Films that contain silver and their mean nearest-neighbour distance, work function, density of states near the Fermi level and surface energy

Calculations with PBEsol, carried out in VASP, yielded the mean nearest-neighbour distance, work function, density of states near the Fermi level and surface energy of the 16 films that contain silver shown in the table.

| crystal | crystal structure | film | mean nearest-neighbour distance (Å) | work function (eV) | DOS within 0.2 eV of the Fermi level (states/eV per atom) | surface energy (J/m²) |
|---|---|---|---|---|---|---|
| AgSe(110) | zinc blende | 12.4 Å | 2.51 | 5.9 | 0.914 | 0.326 |
| AgW4(110) | I4/mmm | 6.8 Å | 2.64 | 5.0 | 0.986 | 2.762 |
| AgAu(11-20) | WC type | 4.3 Å | 2.78 | 5.0 | 0.268 | 1.190 |
| Ag3Pt(111) | Cu3Au type | 9.3 Å | 2.80 | 4.9 | 0.280 | 1.195 |
| Al2NiAgRu(110) | I4mm | 6.3 Å | 2.49 | 4.7 | 0.533 | 1.916 |
| Co2Ag(110) | I4/mmm | 9.4 Å | 2.40 | 4.7 | 0.881 | 1.879 |
| Cu2AgSn(100) | Pmn2_1 | 6.7 Å | 2.67 | 4.6 | 0.379 | 0.962 |
| CoAg2Sn(110) | F-43m | 4.5 Å | 2.62 | 4.4 | 1.080 | 0.913 |
| In3Ag2(10-10) | P-3m1 | 12.2 Å | 2.82 | 4.2 | 0.479 | 0.752 |
| Al4Ag3(100) | C2/m | 17.2 Å | 2.70 | 4.2 | 0.408 | 1.174 |
| AlCuAg(010) | Imm2 | 7.9 Å | 2.55 | 4.1 | 0.315 | 1.501 |
| TiAg(110) | P4/nmm | 8.1 Å | 2.77 | 4.1 | 1.156 | 1.833 |
| MgAg(110) | CsCl type | 7.0 Å | 2.80 | 4.0 | 0.461 | 0.983 |
| Zr5HfAgAu2(100) | Fmm2 | 4.6 Å | 2.82 | 3.9 | 1.465 | 1.800 |
| YAg(110) | CsCl type | 12.7 Å | 3.02 | 3.4 | 0.775 | 1.119 |
| Ca2AgGe(010) | Amm2 | 3.9 Å | 2.77 | 2.4 | 0.633 | 0.733 |

Values of density of states near the Fermi level extend from 0.268 states/eV per atom, calculated for AgAu(11-20), up to 1.465 states/eV per atom, calculated for Zr5HfAgAu2(100). The density of states near the Fermi level and the work function vary largely independently of each other in the table. For the 3 crystals that contain aluminium, the mean density of states near the Fermi level amounts to 0.419 states/eV per atom. For all others it is 0.751 states/eV per atom.